Formation energy and density of states near the Fermi level of crystals of two elements

Below are 10 crystals of two elements. Their formation energy and density of states near the Fermi level were calculated with revTPSS. The program was VASP.

| crystal | formation energy (eV/atom) | DOS within 0.2 eV of the Fermi level (states/eV per atom) |
|---|---|---|
| PtSi (Pnma) | -0.699 | 0.222 |
| NbN (wurtzite) | -0.607 | 0.280 |
| ScGa2 (P6/mmm) | -0.650 | 0.369 |
| InSn (C2/m) | -0.062 | 0.471 |
| RuO2 (rutile) | -0.965 | 0.548 |
| LaCu5 (P6/mmm) | -0.103 | 0.676 |
| CuSe (wurtzite) | 0.019 | 0.712 |
| PaN (wurtzite) | -1.087 | 1.239 |
| Hf2Rh (I4/mcm) | -0.552 | 1.352 |
| Zr2Rh (I4/mcm) | -0.544 | 1.393 |

There is no clear link between the formation energy and the density of states near the Fermi level in this set. The highest formation energy in the table belongs to CuSe, at 0.019 eV/atom. The lowest belongs to PaN, at -1.087 eV/atom.